The table lists ionisation energy and band gap for 14 films that contain chlorine, calculated with PBE in GPAW. The geometries were taken from an earlier relaxation with PBEsol.

```
crystal            crystal structure    film  ionisation energy (eV)  band gap (eV)
AgCl(110)                  rock salt  15.4 Å                    5.49           0.94
RbBa2PCl2(11-20)               P-6m2   4.5 Å                    3.02           1.10
Ca2SbCl(11-20)                  P3m1   9.2 Å                    4.02           1.31
LiAg2BrCl2(11-20)               P3m1   7.7 Å                    6.16           2.21
LiAgCl2(11-20)                  R-3m   5.6 Å                    5.29           2.25
Li2AgCl3(010)                   Immm   5.2 Å                    5.78           3.14
PbCl2(010)                      Pnma   9.0 Å                    6.99           3.53
RbKCl2(11-20)                   R-3m  11.3 Å                    5.53           4.11
CsCl(110)                  rock salt  12.2 Å                    5.46           4.22
NaCl(110)                  rock salt   9.9 Å                    6.20           4.32
Na3YCl6(11-20)                   R-3  14.1 Å                    6.99           4.45
Na5Br2Cl3(001)                  C2/m  12.8 Å                    6.62           4.50
KCl(001)                   rock salt   6.2 Å                    6.17           4.89
Li2BrCl(11-20)                  P3m1   8.0 Å                    7.23           5.37
```

For the ionisation energy, the two ends of the table are RbBa2PCl2(11-20) at 3.02 eV and Li2BrCl(11-20) at 7.23 eV. In most pairs, the crystal with the larger band gap also has the higher ionisation energy. Compare CsCl(110) with LiAg2BrCl2(11-20). With 4.22 eV, CsCl(110) has a larger band gap than LiAg2BrCl2(11-20) (2.21 eV), and still its ionisation energy of 5.46 eV is lower than that of LiAg2BrCl2(11-20), which is 6.16 eV. The same happens for KCl(001) and PbCl2(010). Although KCl(001) has the larger band gap of the two (4.89 eV for KCl(001), 3.53 eV for PbCl2(010)), its ionisation energy is lower, with 6.17 eV against 6.99 eV for PbCl2(010). The 3 crystals that contain bromine have a mean ionisation energy of 6.67 eV. The others average 5.54 eV.